Mean nearest-neighbour distance and formation energy of crystals of space group R3m

For 17 crystals of space group R3m I calculated the mean nearest-neighbour distance and formation energy with PBE+D3(BJ), using VASP. The results are in the table.

| crystal | mean nearest-neighbour distance (Å) | formation energy (eV/atom) |
|---|---|---|
| K4PbTeC | 2.95 | 0.07 |
| Hg5Te3Se2 | 2.75 | -0.10 |
| Rb3KSe2Br6Cl6 | 2.72 | -1.22 |
| TiSeS | 2.47 | -1.13 |
| TaSeS | 2.51 | -0.99 |
| Pt2TeS | 2.47 | -0.28 |
| YInCl2 | 2.75 | -1.19 |
| BiSb7Te12 | 3.03 | -0.14 |
| GaInAsP | 2.43 | -0.25 |
| CaMgPCl | 2.68 | -1.45 |
| AlCuAsI | 2.50 | -0.02 |
| ScAuTeS | 2.51 | -0.71 |
| Sb2TeSeO | 2.69 | -0.39 |
| VS2 | 2.34 | -0.99 |
| GaBiTeSe2 | 2.80 | -0.31 |
| BiSb3Te5S | 2.99 | -0.17 |
| B2SbAs | 2.11 | 0.23 |

In terms of mean nearest-neighbour distance, BiSb7Te12 was at the top with 3.03 Å and B2SbAs at the bottom with 2.11 Å. I could not see any clear link between the formation energy and the mean nearest-neighbour distance in these results.